# Crystals that contain aluminium compared by volume per atom, formation energy and band gap

This table covers 6 crystals that contain aluminium. Their volume per atom, formation energy and band gap were calculated in the unnamed plane-wave code at the r2SCAN level. Some of these crystals exist only on paper, and calculations like these cannot tell which ones can be made.

\begin{tabular}{lrrr}
\hline
crystal & volume per atom (Å³) & formation energy (eV/atom) & band gap (eV) \\
\hline
K2NaAlAs2 (Ibam) & 27.12 & -0.73 & 1.647 \\
Zn3Al3Sb2AsSe3 (Cm) & 25.02 & -0.60 & 1.037 \\
Al4In3As4P3 (R3m) & 24.06 & -0.52 & 1.344 \\
AlGa5As6 (R3) & 22.78 & -0.48 & 1.091 \\
HfZn3AlGa2 (P1) & 17.73 & -0.18 & 0.000 \\
Al6CoCuMo (I4mm) & 16.28 & -0.03 & 0.000 \\
\hline
\end{tabular}

Broadly, a larger band gap goes with a lower formation energy in this set. Despite a band gap of 1.344 eV, larger than the 1.037 eV of Zn3Al3Sb2AsSe3, Al4In3As4P3 has a formation energy of -0.52 eV/atom, which is higher than the -0.60 eV/atom of Zn3Al3Sb2AsSe3.